Minimum optical phonon frequency and density across crystals of three elements

Below you'll find minimum optical phonon frequency and density for 12 crystals of three elements. These are calculated values. I used VASP with PBE. I didn't calculate the mean atomic mass. It's taken from the formula of each crystal.

```
crystal                     min. optical phonon at Γ (cm⁻¹)  mean atomic mass (u)  density (g/cm³)
Al3BP4 (P-43m)                                        156.5                 26.96             2.44
Al2NiCu (Cm)                                          124.0                 44.05             5.69
Mg2GeO4 (P-3m1)                                       122.2                 26.46             3.87
NbSiAs (P4/nmm)                                       100.5                 65.30             6.64
Mg2ZnN2 (P-3m1)                                        70.3                 28.40             4.05
Ga3AsP2 (P3m1)                                         62.1                 57.67             4.40
Ru2ReSi (Heusler)                                      58.7                104.11            12.43
RbBiO2 (C2/c)                                          55.5                 81.61             5.93
Ga3Sb2As (Imm2)                                        53.8                 87.94             5.24
CsSnBr3 (cubic perovskite)                            -32.3                 98.27             3.99
SnSiO4 (P6_3)                                         -64.8                 35.13             2.94
Li7Cu2N3 (R-3m)                                      -161.5                 18.14             2.75
```

There is no clear trend between mean atomic mass and minimum optical phonon frequency in these crystals.

Volumes from PBE are usually a bit larger than measured ones, and densities therefore a bit too low. In the phonon table, a negative frequency stands for an imaginary one. It means the structure is not stable in this form.